Using SevenNet with SevenNet-0, we calculated the density, lattice parameter a and formation energy of 9 crystals of space group P4/mcc. Here are the numbers. The mean atomic mass in the table comes straight from the formula, not from the calculations.

| crystal | density (g/cm³) | mean atomic mass (u) | a (Å) | formation energy (eV/atom) |
|---|---|---|---|---|
| Sr2HfRuO6 | 6.888 | 55 | 5.6761 | −2.5881 |
| Sr2ZrTiO6 | 5.105 | 41 | 5.6864 | −3.2022 |
| La2ScAlO6 | 6.029 | 45 | 5.5242 | −3.4115 |
| Sr2RuSnO6 | 6.151 | 49 | 5.6822 | −1.9902 |
| Sr2NbRuO6 | 5.921 | 47 | 5.6277 | −2.3774 |
| Nb4NiSn | 8.513 | 92 | 6.3041 | −0.0350 |
| Sr2ZrRuO6 | 5.689 | 46 | 5.6978 | −2.5110 |
| Nb4NiSi | 7.828 | 76 | 6.2362 | −0.3706 |
| Sr2HfTiO6 | 6.301 | 50 | 5.6633 | −3.2888 |

Of all the crystals listed, Nb4NiSn has the highest density at 8.513 g/cm³, while Sr2ZrTiO6 has the lowest at 5.105 g/cm³. As a rule of thumb for this table, the higher the mean atomic mass, the higher the density, although the trend is not strict. For Sr2NbRuO6 against La2ScAlO6 it works the other way: the higher mean atomic mass belongs to Sr2NbRuO6 (47 u against 45 u), but the density of Sr2NbRuO6 is lower (5.921 g/cm³ against 6.029 g/cm³). For reference, the density follows from the mean atomic mass over the volume per atom. Taking the mass in u and the volume in Å³, the result times 1.6605 is the density in g/cm³. Among the 6 crystals that contain strontium, the mean density comes to 6.009 g/cm³. The other crystals reach a mean of 7.457 g/cm³.